Computed maximum shift of a host atom, gap between filled and empty levels and outward shift of the neighbours for a set of point defects in crystals that contain sulfur

This memo collects calculated maximum shift of a host atom, gap between filled and empty levels and outward shift of the neighbours for 12 point defects in crystals that contain sulfur. The calculations were run with PBEsol in VASP.

```
crystal     crystal structure                                                            defect  max. shift of a host atom (Å)  gap between filled and empty levels (eV)  mean outward shift of neighbours (Å)
Cd5SeS4                   R3m                  Se-on-S antisite (site 2 of 4), cell of 30 atoms                           0.09                                       0.7                                 0.085
Zn2BeCd3S6               P3m1                 Zn-on-Cd antisite (site 2 of 3), cell of 36 atoms                           0.19                                       1.4                                -0.161
Sn2SeS                   R-3m                                       S vacancy, cell of 27 atoms                           0.20                                       0.0                                -0.136
Hg4Te3S                  Pmm2                                Te-on-S antisite, cell of 32 atoms                           0.23                                       0.0                                 0.209
Al2CS                     R3m                        Al vacancy (3-fold site), cell of 27 atoms                           0.32                                       0.0                                 0.318
Zn2Cd2SeS3               P3m1               Zn vacancy (next to 3 S and 1 Se), cell of 31 atoms                           0.32                                       0.0                                -0.069
SiSn3S8                     –                  S vacancy (site 3 of 3), sheet, cell of 23 atoms                           0.41                                       0.5                                 0.048
CdPbSeS                   R3m                                S-on-Pb antisite, cell of 28 atoms                           0.46                                       0.6                                -0.038
Sb2S3                       –                  S vacancy (3-fold site), sheet, cell of 29 atoms                           0.51                                       0.8                                -0.163
Cd4TeSeS2                  Pm  Te-on-Cd antisite (next to 1 S, 1 Se and 2 Te), cell of 32 atoms                           0.52                                       0.0                                 0.063
ZnS                  wurtzite                                       S vacancy, cell of 35 atoms                           0.53                                       2.0                                -0.311
MgZn3Se2S2               Amm2                                       S vacancy, cell of 31 atoms                           0.65                                       1.8                                -0.189
```

The gap between filled and empty levels and the outward shift of the neighbours mostly move in opposite directions. A crystal with a larger gap between filled and empty levels usually has a smaller outward shift of the neighbours. Compare the Se-on-S antisite in Cd5SeS4 and the S vacancy in Sn2SeS: the gap between filled and empty levels is larger for the Se-on-S antisite in Cd5SeS4 (0.7 eV as opposed to 0.0 eV), yet the outward shift of the neighbours of the Se-on-S antisite in Cd5SeS4 is larger, at 0.085 Å against -0.136 Å. The mean gap between filled and empty levels is 1.3 eV for the 4 crystals that contain zinc, and 0.3 eV for all the others.